## Crystals that contain gallium: formation energy, elastic constant C11 and mean nearest-neighbour distance

Calculated quantities: formation energy, elastic constant C11 and mean nearest-neighbour distance. Set: 8 crystals that contain gallium. Method: PBE+D3(BJ). Program: GPAW.

| crystal | structure | formation energy (eV/atom) | C11 (GPa) | mean nearest-neighbour distance (Å) |
|---|---|---|---|---|
| GaInTe2 | P-6m2 | −0.2810 | 61 | 2.69 |
| Ga3InTe4 | P3m1 | −0.2930 | 66 | 2.63 |
| GaInSe2 | P-6m2 | −0.5095 | 76 | 2.56 |
| GaIn3Se3S | P3m1 | −0.5212 | 72 | 2.58 |
| Ga3InSe4 | P3m1 | −0.5318 | 83 | 2.52 |
| Ga3InSe3S | P3m1 | −0.5594 | 87 | 2.49 |
| GaSe | P-6m2 | −0.5662 | 93 | 2.47 |
| Ga3InS4 | P3m1 | −0.6839 | 99 | 2.40 |

The ranking by mean nearest-neighbour distance is the ranking by elastic constant C11 inverted, with no exception. In the series Ga3InS4 99 GPa, Ga3InSe4 83 GPa, Ga3InTe4 66 GPa, one element is replaced by the next one down its group at each step, and the elastic constant C11 falls at every step.